**Crystals with the fluorite structure: longitudinal speed of sound and Debye temperature**

What follows is a table of longitudinal speed of sound and Debye temperature for 14 crystals with the fluorite structure, all of it calculated with PBEsol in the unnamed plane-wave code.

```
crystal	longitudinal speed of sound (km/s)	elastic Debye temperature (K)
ScH2	8.146	777
ZrO2	7.995	632
NbO2	7.377	482
NiSi2	6.871	468
MoH2	6.746	615
HfO2	6.204	493
YH2	5.971	507
NiGe2	4.792	294
LaH2	4.542	336
LuH2	4.383	396
IrSn2	3.985	219
PtSn2	3.647	190
LiGa2	3.307	175
ZnIn2	3.077	162
```

Crystals with a higher longitudinal speed of sound mostly turn out to have a higher Debye temperature as well. The rule does not hold for NiSi2 compared with YH2. Its longitudinal speed of sound is higher (6.871 km/s versus 5.971 km/s), but its Debye temperature is lower (468 K versus 507 K). Likewise, NbO2 has a higher longitudinal speed of sound than MoH2 (7.377 km/s and 6.746 km/s), while the Debye temperature of NbO2, 482 K, is lower than the 615 K of MoH2. If I sort the table by longitudinal speed of sound, ScH2 comes out on top at 8.146 km/s and ZnIn2 at the bottom at 3.077 km/s.